Films that contain oxygen: band gap, ionisation energy and electron affinity

The table below gives the band gap, ionisation energy and electron affinity of 12 films that contain oxygen. I calculated all values with PBE+D3 in SIESTA. Before these calculations, I relaxed the crystal structures with PBE.

\begin{tabular}{lrrrrr}
\hline
crystal & crystal structure & film & band gap (eV) & ionisation energy (eV) & electron affinity (eV) \\
\hline
In2O3(0001) & R-3c & 9.8 Å & 1.377 & 6.4 & 5.07 \\
Si2SO3(001) & – & 7 Å, S at the surface & 2.953 & 6.8 & 3.88 \\
NaLaSeO(11-20) & R3m & 12.0 Å & 1.928 & 3.8 & 1.84 \\
GeSnO4(110) & I4\_1md & 9.4 Å & 1.375 & 7.8 & 6.45 \\
CaLaAlO4(100) & I4mm & 3.7 Å & 3.671 & 4.5 & 0.86 \\
Mg4CdO5(010) & Immm & 6.6 Å & 2.186 & 4.9 & 2.68 \\
CsClO4(001) & F-43m & 8.1 Å & 5.652 & 6.8 & 1.19 \\
SiO2(110) & I-4 & 6.3 Å & 3.504 & 8.1 & 4.64 \\
Si2SeO3(001) & – & 7 Å, Se at the surface & 2.470 & 6.3 & 3.80 \\
In2Si2O7(110) & C2/m & 15.7 Å & 2.019 & 7.1 & 5.08 \\
Mg2As2O7(110) & C2/m & 5.2 Å & 3.139 & 7.3 & 4.15 \\
SnO2(0001) & P3\_221 & 8.5 Å & 1.782 & 7.4 & 5.63 \\
\hline
\end{tabular}

Of the crystals in the table, CsClO4(001) has the largest band gap (5.652 eV) and GeSnO4(110) the smallest (1.375 eV). The table shows a general trend of smaller electron affinities in crystals with larger band gaps. The tendency does not hold for SiO2(110) and NaLaSeO(11-20). The band gap is 3.504 eV for SiO2(110) and 1.928 eV for NaLaSeO(11-20), so it is larger for SiO2(110), whereas the electron affinity of SiO2(110) (4.64 eV) is larger than that of NaLaSeO(11-20) (1.84 eV). Mg2As2O7(110) and Mg4CdO5(010) form another exception. In my results the band gap of Mg2As2O7(110) is 3.139 eV and that of Mg4CdO5(010) is 2.186 eV, making it the larger band gap of the two. The electron affinity of Mg2As2O7(110), however, is 4.15 eV, which is larger than the 2.68 eV found for Mg4CdO5(010).